## Calculated Fermi velocity, density of states near the Fermi level and mean nearest-neighbour distance of crystals that contain nickel

Listed below are 11 crystals that contain nickel with their Fermi velocity, density of states near the Fermi level and mean nearest-neighbour distance, all calculated with LDA using VASP.

| crystal | structure | mean Fermi velocity (×10⁵ m/s) | DOS within 0.2 eV of the Fermi level (states/eV per atom) | mean nearest-neighbour distance (Å) |
|---|---|---|---|---|
| NiGe | NiAs type | 7.2 | 0.46 | 2.38 |
| TaNiSi | half-Heusler | 3.9 | 0.71 | 2.42 |
| Al2CoNi | P4/mmm | 4.0 | 0.55 | 2.44 |
| Ni2CuRu | Cmmm | 2.4 | 1.38 | 2.49 |
| NiPt | CsCl type | 3.2 | 1.65 | 2.53 |
| NiIr2 | CdI2 type | 4.0 | 1.28 | 2.55 |
| NiCu2Sn | F-43m | 9.0 | 0.36 | 2.56 |
| NiPt | WC type | 2.4 | 1.70 | 2.59 |
| Mg2Ni | antifluorite | 7.9 | 0.37 | 2.59 |
| TiNi2Sb | Heusler | 3.9 | 0.56 | 2.60 |
| ZrNi2Sb | Heusler | 6.2 | 0.36 | 2.68 |

Sorting by the mean nearest-neighbour distance gives no clear order in the density of states near the Fermi level. The mean nearest-neighbour distance is almost equal for NiPt (WC type) and TiNi2Sb, at 2.59 Å and 2.60 Å. Their densities of states near the Fermi level differ clearly, at 1.70 states/eV per atom and 0.56 states/eV per atom.